### Computed distance to the site's neighbours, substitution energy and change in volume per atom for silicon-doped crystals that contain arsenic

We calculated the distance to the site's neighbours, substitution energy and change in volume per atom of 11 silicon-doped crystals that contain arsenic with SevenNet-0 in SevenNet. The results are collected in the table.

| crystal | crystal structure | defect | mean distance to neighbours (Å) | substitution energy (eV) | change in volume (%) |
|---|---|---|---|---|---|
| InAs | zinc blende | Si-doped, cell of 32 atoms | 2.599 | 0.88 | −0.2 |
| GaAlAs2 | P-4m2 | Si-doped, +2% biaxial strain in the (001) plane, cell of 32 atoms | 2.448 | 1.05 | −0.2 |
| Ga2InAs3 | Imm2 | Si-doped, cell of 30 atoms | 2.486 | 0.84 | −0.2 |
| Li2Mg3As2S | P4/mmm | Si-doped, cell of 32 atoms | 2.765 | 1.59 | −0.3 |
| BaSrPd4As4 | C2/m | Si-doped, cell of 30 atoms | 2.453 | −0.15 | −0.8 |
| Al2In3SbAs4 | R3m | Si-doped, cell of 30 atoms | 2.514 | 1.14 | −0.1 |
| AlGa2As3 | Imm2 | Si-doped, cell of 30 atoms | 2.428 | 0.69 | −0.5 |
| SrAl2GaAs | P3m1 | Si-doped, cell of 30 atoms | 2.539 | −0.13 | −0.6 |
| Al2Ga2Sb3As | R3m | Si-doped, cell of 32 atoms | 2.643 | 0.82 | −0.4 |
| GaIn2SbAs2 | P3m1 | Si-doped, cell of 24 atoms | 2.601 | 0.93 | −0.4 |
| AlIn2SbAs2 | P3m1 | Si-doped, cell of 24 atoms | 2.598 | 1.14 | 0.0 |

Among these crystals, the substitution energy is highest for Si-doped Li2Mg3As2S, at 1.59 eV, and lowest for Si-doped BaSrPd4As4, at −0.15 eV. The substitution energy and the change in volume per atom tend to rise together: a higher substitution energy usually comes with a larger change in volume per atom. Si-doped Li2Mg3As2S does not follow this tendency: its substitution energy is higher than that of Si-doped InAs (1.59 eV compared with 0.88 eV), yet its change in volume per atom is smaller (−0.3 % compared with −0.2 %). Another case is Si-doped GaIn2SbAs2, whose substitution energy (0.93 eV) is higher than that of Si-doped Ga2InAs3 (0.84 eV), while its change in volume per atom (−0.4 %) is smaller than that of Si-doped Ga2InAs3 (−0.2 %).